# Computed band gaps for a set of crystals that contain lithium

Listed below are 8 crystals that contain lithium with their band gaps, calculated in PySCF at the WC level. Structural relaxation was done in advance, with r2SCAN. The mean atomic mass requires no calculation. It is fixed by the formula.

| crystal | mean atomic mass (u) | band gap (eV) |
|---|---|---|
| LiHg (CsCl type) | 103.77 | 0.00 |
| Li3Sb (I4/mmm) | 35.65 | 0.63 |
| LiZnP (half-Heusler) | 34.43 | 1.23 |
| Li9Sb2As (Immm) | 31.74 | 0.73 |
| Li9SbAs2 (Immm) | 27.84 | 0.95 |
| Li3As (Fm-3m) | 23.94 | 1.24 |
| LiO (P6_3/mmc) | 11.47 | 2.14 |
| Li2O (antifluorite) | 9.96 | 5.15 |

In most cases, a larger band gap goes with a lower mean atomic mass. The tendency does not hold for LiZnP compared with Li9Sb2As. Although the band gap of LiZnP is larger, at 1.23 eV against 0.73 eV, its mean atomic mass of 34.43 u is higher than the 31.74 u of Li9Sb2As.